The mean nearest-neighbour distance, formation energy and density of crystals that contain nickel

We calculated the mean nearest-neighbour distance, formation energy and density of 10 crystals that contain nickel with PET-OMat-S in UPET 0.3.1, and the results are listed below. The mean atomic mass is not a result of the calculations. It follows directly from the formula.

| crystal | structure | mean nearest-neighbour distance (Å) | formation energy (eV/atom) | mean atomic mass (u) | density (g/cm³) |
|---|---|---|---|---|---|
| NiPdGe2 | Pmn2_1 | 2.4406 | −0.33 | 77.6 | 8.46 |
| MnFeCo3Ni3 | P4mm | 2.4835 | −0.04 | 58.0 | 8.66 |
| ZnGa4Ni | C2/m | 2.4703 | −0.16 | 67.2 | 6.54 |
| Ni4B3 | C2/c | 1.9766 | −0.27 | 38.2 | 7.49 |
| NiP2 | C2/c | 2.2026 | −0.36 | 40.2 | 4.48 |
| Cd3Ni3S4 | Pm | 2.3089 | −0.33 | 64.2 | 5.24 |
| NiAg2PtRu4 | P4/mmm | 2.6404 | 0.62 | 109.2 | 12.25 |
| Fe5Ni3Pt2 | R-3m | 2.4489 | 0.03 | 84.5 | 11.07 |
| La7Ni3 | P6_3mc | 2.9016 | −0.23 | 114.8 | 6.70 |
| FeNiPt2 | Cmmm | 2.6396 | −0.19 | 126.2 | 15.84 |

As a rule of thumb, the formation energy tends to be higher where the density is higher. There are exceptions. NiPdGe2 goes against this: its density is higher than that of ZnGa4Ni (8.46 g/cm³ against 6.54 g/cm³), yet its formation energy is lower (−0.33 eV/atom against −0.16 eV/atom). No crystal here goes above the density of FeNiPt2, which is 15.84 g/cm³, or below that of NiP2, which is 4.48 g/cm³.